# Elastic constant C11, Poisson's ratio, mean nearest-neighbour distance and formation energy of crystals that contain rhenium

The elastic constant C11, Poisson's ratio, mean nearest-neighbour distance and formation energy given here for 8 crystals that contain rhenium came from SevenNet-l3i5 calculations run in SevenNet 0.13.0.

```
crystal             C11 (GPa)  Poisson's ratio  mean nearest-neighbour distance (Å)  formation energy (eV/atom)
Hf2VRe3 (P6_3/mmc)      260.2             0.48                                 2.72                     -0.4215
AgReO4 (I4_1/a)          35.1             0.43                                 1.89                     -1.2457
Re2W3 (R-3m)            527.7             0.38                                 2.71                      0.0393
AlCoNiRe (P4mm)         365.1             0.38                                 2.49                     -0.1809
ZnRePb2O6 (Fm-3m)       161.8             0.37                                 2.13                     -1.3015
PdIrRe6 (P-6m2)         491.2             0.37                                 2.70                     -0.1463
NaReO4 (I4_1/a)          43.3             0.32                                 1.89                     -1.8076
Fe2Re (P6_3/mmc)        456.2             0.29                                 2.43                     -0.1002
```

The highest elastic constant C11 in the table belonged to Re2W3 (527.7 GPa), the lowest to AgReO4 (35.1 GPa). A higher formation energy tended to go with a higher elastic constant C11 in this table. Not every pair followed it. AgReO4 had a higher formation energy than ZnRePb2O6 (-1.2457 eV/atom against -1.3015 eV/atom), but an elastic constant C11 of 35.1 GPa, which was lower than the 161.8 GPa of ZnRePb2O6. Of the crystals in the table, 3 contain oxygen. Their mean elastic constant C11 was 80.1 GPa, against 420.1 GPa for the others.